## Mean nearest-neighbour distance and density for a set of crystals of space group Pmmn

For this exercise I calculated the mean nearest-neighbour distance and density of 8 crystals of space group Pmmn with PET-OMat-S, running UPET 0.3.1, and collected the results in the table below. The mean atomic mass in the table is not a result of the calculations. It follows from the formula alone.

| crystal | mean atomic mass (u) | mean nearest-neighbour distance (Å) | density (g/cm³) |
|---|---|---|---|
| Au3Sb | 178.2 | 2.90 | 14.6 |
| Sn | 118.7 | 3.29 | 7.1 |
| Pd3Sn | 109.5 | 2.81 | 11.1 |
| NiPtGe | 108.8 | 2.39 | 12.7 |
| Ni3Sn | 73.7 | 2.56 | 9.5 |
| ZrHfC2 | 73.4 | 2.33 | 9.5 |
| Ti3Sn | 65.6 | 2.84 | 6.0 |
| Nb2O5 | 38.0 | 1.88 | 4.3 |

The density ranges from 4.3 g/cm³ for Nb2O5 up to 14.6 g/cm³ for Au3Sb. On the whole, density rises with mean atomic mass in this table, though not in every case. Compare Sn with NiPtGe: with mean atomic mass values of 118.7 u and 108.8 u, the mean atomic mass of Sn is higher. Its density, however, is lower, at 7.1 g/cm³ against 12.7 g/cm³. Why is Sn less dense than NiPtGe when its atoms are heavier? Each atom takes up more space, 27.878 Å³ against 14.229 Å³. Density is mean atomic mass over volume per atom, so the larger volume outweighs the extra mass.